Results for crystals of space group P1: density and volume per atom

For 7 crystals of space group P1, the table shows density and volume per atom. These are results of LDA calculations run in the unnamed code. Mean atomic mass is not a calculated result. It follows from the formula.

```
crystal  mean atomic mass (u)  density (g/cm³)  volume per atom (Å³)
InP                     72.90              4.8                    25
SnO                     67.35              5.6                    20
Ta                     180.95             17.0                    18
Al2O3                   20.39              2.6                    13
ScAl3N4                 22.74              3.5                    11
AlN                     20.49              3.3                    10
C                       12.01              3.6                     6
```

Crystals with a higher mean atomic mass mostly have a higher density as well. One exception: AlN has a higher mean atomic mass than C, 20.49 u against 12.01 u, but a lower density, 3.3 g/cm³ against 3.6 g/cm³.

Why is AlN less dense than C when its atoms are heavier? They take up more room, at 10 Å³ per atom against 6 Å³. Density is mean atomic mass over volume per atom, and here the volume wins. Ta has the highest density in the table, at 17.0 g/cm³, and Al2O3 the lowest, at 2.6 g/cm³.